Films with (010) faces that contain oxygen: minimum direct gap and electron affinity

This table gives calculated minimum direct gap and electron affinity of 8 films with (010) faces that contain oxygen. The calculations were done with HSE06@PBE in GPAW 26.7.0. The calculations start from structures that had already been relaxed with PBE.

```
crystal       crystal structure                    film  minimum direct gap (eV)  electron affinity (eV)
LaLuO3(010)              P2_1/m                   7.5 Å                     4.75                    1.17
Zr2HfO6(010)                  –  8 Å, Hf at the surface                     3.49                    1.60
RbAlO2(010)              Pna2_1                   4.0 Å                     3.77                    1.73
TaNbO5(010)              P2_1/m                   3.9 Å                     4.77                    3.30
Mg2ZnO3(010)               C2/m                   9.1 Å                     3.13                    3.41
ZnCdO2(010)              Pmc2_1                   6.1 Å                     2.26                    4.95
SnSiO4(010)                Cmmm                   6.5 Å                     3.22                    5.69
Ag2O3(010)                 Fdd2                  13.0 Å                     1.35                    6.68
```

In general, the electron affinity decreases as the minimum direct gap increases, though not in every case. The trend does not always hold. TaNbO5(010) has a larger minimum direct gap than Zr2HfO6(010) (4.77 eV against 3.49 eV), yet its electron affinity is larger: 3.30 eV compared with 1.60 eV. No crystal in the table exceeds the electron affinity of Ag2O3(010), 6.68 eV, and none falls below that of LaLuO3(010), 1.17 eV.